# Computed lattice parameter b, band gap and lattice parameter c for crystals of space group Amm2 that contain arsenic

We calculated the lattice parameter b, band gap and lattice parameter c of 10 crystals of space group Amm2 that contain arsenic with PBE, using SIESTA 5.4.2. The results are given in the table.

```
crystal	b (Å)	band gap (eV)	c (Å)
Al4AsN3	6.8182	0.0	9.599
Al4AsPN2	7.1136	0.0	10.067
Al4As3N	7.7068	0.0	10.806
Al4AsP3	7.8902	1.3	11.158
Ga4AsP3	7.9219	1.1	11.195
Al4As3P	8.0610	1.4	11.401
Al4SbAsP2	8.1565	0.5	11.541
In4AsP3	8.5535	0.2	12.086
Ga3InSb2As2	8.6894	0.0	12.281
In4SbAs2P	8.8962	0.0	12.546
```

- The band gap and the lattice parameter c show no clear relation in this table.
- In the series Al4AsP3 1.3 eV, Ga4AsP3 1.1 eV, In4AsP3 0.2 eV, the band gap decreases at every step.
- Averaged over the 7 crystals that contain phosphorus, the band gap is 0.6 eV. The other crystals average 0.0 eV.

Measured band gaps are usually larger than those calculated with PBE.